# Data set on crystals that contain rubidium: effective hole mass, formation energy and band gap

In the table, 14 crystals that contain rubidium are listed together with their effective hole mass, formation energy and band gap, obtained from PBEsol calculations performed in VASP. A tendency of PBEsol to give band gaps smaller than measured ones is to be expected.

| crystal | hole mass (mₑ) | formation energy (eV/atom) | band gap (eV) |
|---|---|---|---|
| Cs3RbBa4I12 (Pm) | 1.0 | -1.8961 | 3.6 |
| CsRbIBr (I4/mmm) | 1.1 | -1.7493 | 3.5 |
| CsRb3H4 (Pm-3m) | 0.7 | -0.1819 | 2.2 |
| RbK3Hg2O4 (Amm2) | 2.4 | -1.1006 | 2.1 |
| Rb2ScInSe4 (I-42m) | 1.6 | -1.1663 | 2.1 |
| CsRbPtCl6 (F-43m) | 2.9 | -1.3228 | 1.9 |
| RbSn2Sb3O12 (R-3) | 5.6 | -1.4205 | 1.7 |
| RbPbBr3 (cubic perovskite) | 0.1 | -1.3435 | 1.4 |
| CsRbTlSbCl6 (F-43m) | 0.1 | -1.3891 | 1.2 |
| RbYTe2 (R-3m) | 0.3 | -1.3890 | 1.2 |
| RbBiTe2 (R-3m) | 0.8 | -0.5966 | 1.0 |
| Rb2CaSnIBr5 (Pmmm) | 0.1 | -1.6074 | 1.0 |
| Rb2CdPbCl6 (P4/mmm) | 0.2 | -1.4655 | 0.9 |
| CsRbTiI3Br3 (C2) | 0.6 | -1.4849 | 0.7 |

The formation energies range from -1.8961 eV/atom for Cs3RbBa4I12 to -0.1819 eV/atom for CsRb3H4. The effective hole masses and formation energies in the table show no consistent connection. Averaged over the 4 crystals that contain iodine, the formation energy is -1.6844 eV/atom. For the remaining crystals the mean is -1.1376 eV/atom.